For 18 point defects in crystals that contain silicon, the table gives the maximum shift of a host atom and outward shift of the neighbours calculated with PET-OMAD-S in UPET.

| crystal | crystal structure | defect | max. shift of a host atom (Å) | mean outward shift of neighbours (Å) |
|---|---|---|---|---|
| Zr3Ti2Si3 | P6_3/mcm | Zr vacancy, cell of 31 atoms | 0.09 | 0.003 |
| Ta2Si | antifluorite | Ta vacancy, cell of 23 atoms | 0.05 | -0.054 |
| Si3Sn | R3 | Si-on-Sn antisite (site 3 of 3), cell of 24 atoms | 0.18 | -0.169 |
| HgSiSeC | – | Si-on-Se antisite, sheet, cell of 36 atoms | 0.25 | -0.217 |
| SrSi2 | P4_132 | Si vacancy, cell of 23 atoms | 0.35 | -0.115 |
| Ti2NiPtSi2 | Pmn2_1 | Pt vacancy, cell of 23 atoms | 0.31 | -0.071 |
| NiSi | Pnma | Si vacancy, cell of 31 atoms | 0.11 | 0.002 |
| Li15Si4 | I-43d | Si vacancy, cell of 37 atoms | 0.21 | 0.128 |
| MgIr2Si | Heusler | Ir-on-Mg antisite, cell of 32 atoms | 0.01 | 0.003 |
| SiP | – | P vacancy (site 3 of 3), sheet, cell of 35 atoms | 0.56 | -0.239 |
| SiGe7 | R3 | Ge vacancy (site 2 of 3), cell of 31 atoms | 0.97 | -0.417 |
| Si4Ge5Sn | I-4m2 | Sn-on-Si antisite (site 1 of 2), cell of 30 atoms | 0.21 | 0.177 |
| TiPdSi2 | Pmn2_1 | Pd-on-Ti antisite, cell of 32 atoms | 0.39 | -0.043 |
| SiGe2C | R3m | Ge vacancy (4-fold site), cell of 27 atoms | 0.51 | -0.404 |
| TiSi2 | Cmcm | Ti vacancy, cell of 29 atoms | 0.16 | -0.087 |
| HfTiSi4 | Amm2 | Hf-on-Ti antisite, cell of 30 atoms | 0.07 | 0.051 |
| TiIrSi2 | P2_1/m | Ir vacancy, cell of 31 atoms | 0.25 | -0.064 |
| ZrTi3Si8 | Amm2 | Zr-on-Ti antisite (site 1 of 2), cell of 36 atoms | 0.08 | 0.054 |

Maximum shift of a host atom and outward shift of the neighbours tend to move in opposite directions here: a larger outward shift of the neighbours mostly comes with a smaller maximum shift of a host atom. Not every pair follows this. For the Sn-on-Si antisite in Si4Ge5Sn, the outward shift of the neighbours is larger than for the Ta vacancy in Ta2Si (0.177 Å against -0.054 Å), but the maximum shift of a host atom is larger (0.21 Å against 0.05 Å). Similarly, the outward shift of the neighbours of the Pd-on-Ti antisite in TiPdSi2 (-0.043 Å) is larger than that of the Si-on-Sn antisite in Si3Sn (-0.169 Å), and yet the maximum shift of a host atom of the Pd-on-Ti antisite in TiPdSi2, 0.39 Å, is larger than the 0.18 Å of the Si-on-Sn antisite in Si3Sn. A mean outward shift of the neighbours of -0.215 Å is found for the 3 crystals that contain germanium, against -0.055 Å for the others.